The table lists density of states near the Fermi level and net spin moment per atom for 8 films with (110) faces, calculated with r2SCAN in VASP 6.6.1. All structures used here come from a prior relaxation with PBE.

```
crystal          crystal structure                     film  DOS within 0.2 eV of the Fermi level (states/eV per atom)  net moment per atom (μB)
NiMoSi(110)           half-Heusler                    7.9 Å                                                      0.815                       0.3
FeCo(110)                CsCl type                   12.1 Å                                                      0.374                       2.4
FeCoNi2(110)                  Pmm2                    8.1 Å                                                      0.882                       1.5
AlFe3(110)                   Fm-3m                    8.1 Å                                                      0.779                       1.9
TiV3Co3Si2(110)                  –  12 Å, Ti at the surface                                                      0.350                       0.1
Co2NiIr(110)                  Pmmm                    6.3 Å                                                      0.865                       1.4
CoNiCu(110)                   I4mm                    7.1 Å                                                      0.896                       0.9
Fe2NiRu(110)                P4/mmm                    4.2 Å                                                      0.789                       2.1
```

No crystal here exceeds the density of states near the Fermi level of CoNiCu(110), which is 0.896 states/eV per atom, and none falls below that of TiV3Co3Si2(110), which is 0.350 states/eV per atom. Knowing the density of states near the Fermi level of a crystal in this table tells little about its net spin moment per atom. Averaged over the 5 crystals that contain nickel, the density of states near the Fermi level is 0.849 states/eV per atom, against 0.501 states/eV per atom for the rest.